## Computed band gaps for crystals that contain nitrogen

This entry gives the calculated band gaps for 12 crystals that contain nitrogen, obtained with HSEsol in VASP. The calculations use crystal structures relaxed beforehand with another method, LDA. The formula gives the mean atomic mass directly. It is not an outcome of the calculations.

```
crystal,band gap (eV),mean atomic mass (u)
AlN (wurtzite),5.81,20.49
ScAlN2 (R3m),4.16,24.99
TaNO (P2_1/c),3.03,70.32
ScAlN2 (R-3m),1.79,24.99
ScInN2 (P4/mmm),1.71,46.95
ScAlN2 (P4/mmm),1.67,24.99
YScAl2N4 (P2/m),1.62,30.48
RhRu3N (Pm-3m),0.00,84.03
NbN (zinc blende),0.00,53.46
Fe3RhN (Pm-3m),0.00,56.89
Al3Ga3Sb5N (P3m1),0.00,76.08
In4PN3 (P-43m),0.00,66.53
```

The table shows a tendency for the mean atomic mass to be lower when the band gap is larger. Against the trend, the mean atomic mass of TaNO is higher than that of YScAl2N4, 70.32 u against 30.48 u, although its band gap is larger, 3.03 eV against 1.62 eV. A mean band gap of 2.51 eV holds for the 6 crystals that contain aluminium, against 0.79 eV for the rest.